This data set lists the density, elastic constant C44, Young's modulus and elastic constant C12 of 11 crystals of two elements, all calculated with PBE in VASP.

```
crystal	structure	density (g/cm³)	C44 (GPa)	Young's modulus (GPa)	C12 (GPa)
SnO2	fluorite	7.3	12.00	151.39	46
SnO	rock salt	6.7	17.99	66.19	68
Li3Zn	Fm-3m	2.2	21.00	23.83	22
Sn3N4	P6_3/m	5.7	33.29	93.68	97
PrMg3	Fm-3m	3.5	38.91	66.83	29
CdAg	CsCl type	9.4	45.20	46.09	72
Si2Ge	P-3m1	3.3	52.20	139.83	41
CuAu	P4/mmm	14.4	54.63	98.71	114
MgPd3	Cu3Au type	9.1	62.61	107.62	117
VPd3	Cu3Au type	10.4	109.37	216.33	143
NbCo3	Cu3Au type	9.4	161.00	329.20	173
```

A higher density mostly goes together with a higher elastic constant C12 in this set, with some exceptions. An example that runs the other way is CuAu, whose density of 14.4 g/cm³ is higher than the 9.4 g/cm³ of NbCo3, while its elastic constant C12, 114 GPa, is lower than the 173 GPa found for NbCo3. The density ranges from 2.2 g/cm³ for Li3Zn up to 14.4 g/cm³ for CuAu.